# Mean nearest-neighbour distance, formation energy, effective electron mass and effective hole mass across crystals of four elements

For 6 crystals of four elements, I give the mean nearest-neighbour distance, formation energy, effective electron mass and effective hole mass below. These are calculated values, obtained with LDA as implemented in Quantum ESPRESSO 7.5.

```
crystal             mean nearest-neighbour distance (Å)  formation energy (eV/atom)  electron mass (mₑ)  hole mass (mₑ)
Sc2TiZnO6 (R3)                                     1.94                       -3.33               1.797           1.554
Ca2SiGeO6 (Fm-3m)                                  1.93                       -2.96               0.333           0.870
VCd2AsO7 (C2/m)                                    1.79                       -1.82               1.861           1.988
Pb2SeSO6 (Pm)                                      1.80                       -1.45               0.628           2.028
Zn3Cd2Se2S3 (R3m)                                  2.37                       -0.69               0.110           0.283
NaLiZn3Te4 (F-43m)                                 2.64                       -0.49               0.105           0.248
```

As a rule, the mean nearest-neighbour distance is smaller where the effective hole mass is larger, with some exceptions. Compare Sc2TiZnO6 with Ca2SiGeO6: Sc2TiZnO6 has the larger effective hole mass (1.554 mₑ versus 0.870 mₑ), but a mean nearest-neighbour distance (1.94 Å) that is larger than that of Ca2SiGeO6 (1.93 Å). The largest mean nearest-neighbour distance in the table belongs to NaLiZn3Te4, at 2.64 Å, and the smallest to VCd2AsO7, at 1.79 Å.